Results for crystals of space group I4mm: mean nearest-neighbour distance and c-axis product of resistivity and mean free path

This table records the mean nearest-neighbour distance and c-axis product of resistivity and mean free path obtained for 16 crystals of space group I4mm. All values were calculated with PBEsol in the unnamed code.

| crystal | mean nearest-neighbour distance (Å) | c-axis product of resistivity and mean free path (×10⁻¹⁶ Ω m²) |
|---|---|---|
| Ti2VC2N | 2.085 | 11.83 |
| SrIrGe3 | 2.596 | 14.45 |
| LaRuSi3 | 2.504 | 12.34 |
| TiTaWC3 | 2.126 | 20.44 |
| VWGe | 2.638 | 5.65 |
| HfTiNbN3 | 2.125 | 21.99 |
| SnSb | 2.887 | 57.44 |
| TiNbVN3 | 2.060 | 9.65 |
| TiTaMo | 2.711 | 11.33 |
| TaNbMo | 2.754 | 9.15 |
| LaGa3Rh | 2.598 | 19.75 |
| Zr2NbCN2 | 2.228 | 20.04 |
| HfWSi | 2.687 | 17.49 |
| TiTaVC3 | 2.087 | 8.02 |
| TiWGe | 2.706 | 14.68 |
| TaWGe | 2.742 | 5.91 |

At 57.44 ×10⁻¹⁶ Ω m², SnSb showed the largest c-axis product of resistivity and mean free path of the table. VWGe showed the smallest c-axis product of resistivity and mean free path, at 5.65 ×10⁻¹⁶ Ω m². In these results, mean nearest-neighbour distance and c-axis product of resistivity and mean free path did not appear to be related in any clear way.